We calculated the formation energy, volume per atom and net spin moment per atom of 10 crystals of space group P4/mmm. The method was PBE, and the program was VASP 6.6.1. The results fill the table below. No calculation went into the mean atomic mass. The formula determines it.

| crystal | mean atomic mass (u) | formation energy (eV/atom) | volume per atom (Å³) | net moment per atom (μB) |
|---|---|---|---|---|
| Mn6FeNi7 | 56.88 | -0.03 | 12.32 | 2.1 |
| Mn2FePd9 | 93.63 | -0.19 | 14.93 | 1.1 |
| Ga2Co12IrSn | 72.35 | 0.02 | 11.95 | 1.0 |
| CoNi2Pd | 70.68 | 0.02 | 12.09 | 0.8 |
| Co3NiCu4 | 61.21 | 0.14 | 11.47 | 0.7 |
| MnGaCo2C | 50.91 | -0.10 | 10.71 | 0.5 |
| TaFeSn2O6 | 57.02 | -1.68 | 12.84 | 0.4 |
| TiAl2Co | 40.19 | -0.49 | 13.88 | 0.0 |
| Ni12Sn3Pb | 79.23 | -0.10 | 13.10 | 0.0 |
| Y5Ni15B4 | 57.01 | -0.41 | 12.96 | 0.0 |

The volume per atom and the formation energy tend to move in opposite directions. Where the volume per atom is larger, the formation energy is usually lower. Not every crystal fits. Mn2FePd9 has a larger volume per atom than TaFeSn2O6, 14.93 Å³ against 12.84 Å³. Yet its formation energy is higher, -0.19 eV/atom against -1.68 eV/atom. 3 crystals in the table contain iron. Their mean formation energy is -0.63 eV/atom. For the rest, it is -0.13 eV/atom. The formation energy ranges from -1.68 eV/atom for TaFeSn2O6 up to 0.14 eV/atom for Co3NiCu4. TaFeSn2O6 and Y5Ni15B4 have nearly the same volume per atom, 12.84 Å³ and 12.96 Å³. Their formation energy differs clearly, though: -1.68 eV/atom against -0.41 eV/atom.